# Elastic constant C33, longitudinal speed of sound, elastic constant C11 and bulk modulus computed for crystals of space group P3m1

Here are 9 crystals of space group P3m1. For each I give the elastic constant C33, longitudinal speed of sound, elastic constant C11 and bulk modulus as I calculated them at the PBE level with VASP 6.6.1.

| crystal | C33 (GPa) | longitudinal speed of sound (km/s) | C11 (GPa) | bulk modulus (GPa) |
|---|---|---|---|---|
| Ga2BAs3 | 175 | 5.216 | 135.11 | 73.1 |
| CaTiTeO2 | 131 | 5.044 | 116.07 | 84.6 |
| Ga3As2N | 162 | 4.753 | 112.37 | 72.9 |
| Al3BiSbP | 107 | 4.466 | 89.50 | 51.8 |
| Mg3HgS4 | 82 | 4.744 | 80.53 | 54.1 |
| Al3GaIn2Sb6 | 91 | 3.968 | 77.99 | 43.1 |
| Zn2CdHg3S6 | 102 | 3.703 | 77.32 | 55.3 |
| Mg3Se2S | 83 | 5.012 | 77.01 | 48.4 |
| BaZn2TeC | 110 | 3.517 | 63.48 | 49.9 |

I see a general trend: a higher elastic constant C11 usually comes with a higher longitudinal speed of sound. One case that goes against this is Al3BiSbP and Mg3Se2S: Al3BiSbP has the higher elastic constant C11 of the two (89.50 GPa against 77.01 GPa), yet its longitudinal speed of sound of 4.466 km/s is lower than the 5.012 km/s of Mg3Se2S.